## Distance to the site's neighbours and change in volume per atom of point defects in crystals that contain germanium

Here are 7 point defects in crystals that contain germanium. The columns show distance to the site's neighbours and change in volume per atom. These are calculated values. The method is PET-OMat-S, and the program is UPET.

<table>
<tr><th>crystal</th><th>crystal structure</th><th>defect</th><th>mean distance to neighbours (Å)</th><th>change in volume (%)</th></tr>
<tr><td>Si2Ge</td><td>C2/m</td><td>Bi-doped, cell of 24 atoms</td><td>2.666</td><td>3.03</td></tr>
<tr><td>Si3Ge2Sn</td><td>P3m1</td><td>12.5% As</td><td>2.529</td><td>0.42</td></tr>
<tr><td>Si5Ge</td><td>Imm2</td><td>P-doped, cell of 30 atoms</td><td>2.380</td><td>-0.52</td></tr>
<tr><td>Si3Ge</td><td>Fmm2</td><td>16.7% P</td><td>2.374</td><td>-1.25</td></tr>
<tr><td>Si11Ge3</td><td>Imm2</td><td>4.55% B</td><td>2.093</td><td>-2.99</td></tr>
<tr><td>Zn2GeSnO6</td><td>R3</td><td>Sb-doped, cell of 40 atoms</td><td>2.018</td><td>2.31</td></tr>
<tr><td>SiGeO4</td><td>Cmmm</td><td>Ga-doped, +1% biaxial strain in the (001) plane, cell of 24 atoms</td><td>1.956</td><td>2.30</td></tr>
</table>

Compare the change in volume per atom with the distance to the site's neighbours. No clear pattern appears. Bi-doped Si2Ge has the largest change in volume per atom in the table, at 3.03 %. Si11Ge3 with 4.55% B has the smallest, at -2.99 %.